## Crystals of two elements: calculated volume per atom and net spin moment per atom

For 6 crystals of two elements, the volume per atom and net spin moment per atom were calculated with AM05 in SIESTA 5.4.2. The values are collected in the following table. The mean atomic mass in the table is not a calculated result but follows directly from the chemical formula.

```
crystal  structure  volume per atom (Å³)  mean atomic mass (u)  net moment per atom (μB)
NiAu          R-3m                  13.9                 127.8                       0.2
Co3Si2       P-6m2                  11.4                  46.6                       0.2
VTe           Cmcm                  21.2                  89.3                       0.0
MnAu     CsCl type                  15.5                 126.0                       0.0
FeNi        P4/mmm                  10.7                  57.3                       1.6
Fe2Co         Fmmm                  11.0                  56.9                       2.2
```

Among these crystals, VTe has the largest volume per atom, at 21.2 Å³, and FeNi the smallest, at 10.7 Å³. The table shows a tendency for the net spin moment per atom to be smaller in crystals whose volume per atom is larger. Fe2Co and FeNi run against this tendency. Fe2Co has the larger volume per atom of the two (11.0 Å³ and 10.7 Å³), while its net spin moment per atom is larger (2.2 μB and 1.6 μB).